Calculated change in volume per atom and distance to the site's neighbours of point defects in crystals that contain indium

The table below lists the change in volume per atom and distance to the site's neighbours of 12 point defects in crystals that contain indium. All values were calculated with r2SCAN+SOC in the unnamed code.

```json
[
  {"crystal": "Mg2InSn", "crystal structure": "Cmmm", "defect": "25% Pb", "change in volume (%)": 7.6, "mean distance to neighbours (Å)": 3.277},
  {"crystal": "In2CuAsSe2", "crystal structure": "I-4m2", "defect": "Br-doped, cell of 30 atoms", "change in volume (%)": 2.5, "mean distance to neighbours (Å)": 2.909},
  {"crystal": "In2Ni3Se2", "crystal structure": "R-3m", "defect": "Te-doped, cell of 28 atoms", "change in volume (%)": 1.5, "mean distance to neighbours (Å)": 2.421},
  {"crystal": "Nb3In", "crystal structure": "Pm-3n", "defect": "Hf-doped, cell of 32 atoms", "change in volume (%)": 0.7, "mean distance to neighbours (Å)": 3.117},
  {"crystal": "Sc3InN2", "crystal structure": "P6_3/mmc", "defect": "C-doped, cell of 36 atoms", "change in volume (%)": 0.9, "mean distance to neighbours (Å)": 2.258},
  {"crystal": "InAs", "crystal structure": "rock salt", "defect": "S-doped, cell of 32 atoms", "change in volume (%)": -0.4, "mean distance to neighbours (Å)": 2.829},
  {"crystal": "Sc2InN3", "crystal structure": "Immm", "defect": "10% Zr", "change in volume (%)": 0.5, "mean distance to neighbours (Å)": 2.247},
  {"crystal": "Sc3InN", "crystal structure": "Pm-3m", "defect": "P-doped, cell of 40 atoms", "change in volume (%)": 3.7, "mean distance to neighbours (Å)": 2.410},
  {"crystal": "In2Pt", "crystal structure": "antifluorite", "defect": "Cd-doped, cell of 24 atoms", "change in volume (%)": -0.1, "mean distance to neighbours (Å)": 2.805},
  {"crystal": "Zr6In2Co", "crystal structure": "P-62m", "defect": "Hf-doped, cell of 27 atoms", "change in volume (%)": -0.2, "mean distance to neighbours (Å)": 3.214},
  {"crystal": "InP", "crystal structure": "zinc blende", "defect": "Sr-doped, cell of 32 atoms", "change in volume (%)": 2.6, "mean distance to neighbours (Å)": 2.873},
  {"crystal": "GaInTe2", "crystal structure": "I4/mcm", "defect": "25% S", "change in volume (%)": -5.0, "mean distance to neighbours (Å)": 2.292}
]
```

The distance to the site's neighbours was largest for Mg2InSn with 25% Pb, at 3.277 Å, and smallest for Sc2InN3 with 10% Zr, at 2.247 Å. Within this set of crystals, the change in volume per atom and the distance to the site's neighbours showed no clear connection. Separating the 3 crystals that contain scandium from the others gave a mean distance to the site's neighbours of 2.305 Å for the former and 2.860 Å for the latter.